For 7 crystals that contain cobalt, the table gives minimum optical phonon frequency, volume per atom and maximum zone-centre phonon frequency without LO shift. The values come from HISS calculations run in the unnamed plane-wave code.

```
crystal               min. optical phonon at Γ (cm⁻¹)  volume per atom (Å³)  max. phonon at Γ, no LO shift (cm⁻¹)
CoGe2 (fluorite)                                188.8                14.074                                 249.1
CoNi3 (Cu3Au type)                              220.2                11.082                                 315.7
Al2Co (antifluorite)                            273.0                14.360                                 340.8
CoSi2 (fluorite)                                346.6                12.173                                 362.7
Nb2CoSi2 (Immm)                                 128.5                13.671                                 499.8
CoPtO2 (R-3m)                                   174.8                10.074                                 812.6
CoNiO2 (R-3m)                                   207.3                 9.357                                 819.1
```

Volume per atom ranges from 9.357 Å³ for CoNiO2 up to 14.360 Å³ for Al2Co. On the whole, maximum zone-centre phonon frequency without LO shift runs against volume per atom: where the volume per atom is larger, the maximum zone-centre phonon frequency without LO shift tends to be lower. The trend does not hold for Nb2CoSi2 and CoNi3. Although the volume per atom of Nb2CoSi2 is larger (13.671 Å³ versus 11.082 Å³), its maximum zone-centre phonon frequency without LO shift is higher (499.8 cm⁻¹ versus 315.7 cm⁻¹).